Values of density of states near the Fermi level and defect formation energy calculated for point defects in crystals that contain tantalum

The density of states near the Fermi level and defect formation energy reported here for 14 point defects in crystals that contain tantalum are calculated values. They were obtained with GPAW 26.7.0, using PBEsol.

| crystal | crystal structure | defect | DOS within 0.4 eV of the Fermi level (states/eV per atom) | defect formation energy (eV) |
|---|---|---|---|---|
| TiTa2NbC4 | P2/m | Nb vacancy, cell of 31 atoms | 0.274 | 5.57 |
| HfTa4C5 | C2/m | C vacancy (next to 6 Ta), cell of 29 atoms | 0.296 | 0.58 |
| TiTaMo2Si8 | C222 | Mo vacancy, cell of 23 atoms | 0.334 | 2.91 |
| TaNb3N4 | C2 | Ta-on-Nb antisite (site 2 of 2), cell of 32 atoms | 0.105 | 0.05 |
| TiTa2WSi4 | Pmm2 | Ta-on-Ti antisite, cell of 32 atoms | 0.453 | 0.49 |
| TiTaAl4 | Imma | Al vacancy (site 1 of 4), cell of 23 atoms | 0.504 | 2.19 |
| TaVBe2B2 | P-6m2 | B vacancy, cell of 23 atoms | 0.322 | 3.12 |
| TaMoN2 | P-3m1 | N vacancy, cell of 35 atoms | 0.394 | 2.86 |
| TaFe2 | cubic Laves | Fe vacancy, cell of 23 atoms | 1.209 | 2.42 |
| HfTaNbC3 | P3m1 | Ta-on-Hf antisite, cell of 24 atoms | 0.311 | 0.76 |
| Ta3NbC4 | Pmmm | C vacancy (site 2 of 3), cell of 31 atoms | 0.337 | 0.54 |
| TaBe12 | I4/mmm | Ta-on-Be antisite (14-fold site), cell of 26 atoms | 0.194 | 3.43 |
| CaTaFe4 | F-43m | Ca vacancy, cell of 23 atoms | 0.903 | 1.22 |
| TaMo3 | R-3m | Ta-on-Mo antisite, cell of 32 atoms | 0.530 | -0.32 |

Of the crystals listed, the Nb vacancy in TiTa2NbC4 has the highest defect formation energy (5.57 eV) and the Ta-on-Mo antisite in TaMo3 the lowest defect formation energy (-0.32 eV). Within this set, the densities of states near the Fermi level and defect formation energies show no evident correlation. A similar density of states near the Fermi level does not imply a similar defect formation energy, as the comparison of the Mo vacancy in TiTaMo2Si8 (0.334 states/eV per atom, 2.91 eV) with the C vacancy in Ta3NbC4 (0.337 states/eV per atom, 0.54 eV) shows. Only neutral defects were considered, with energies referenced to the pure elements as the source and sink of atoms.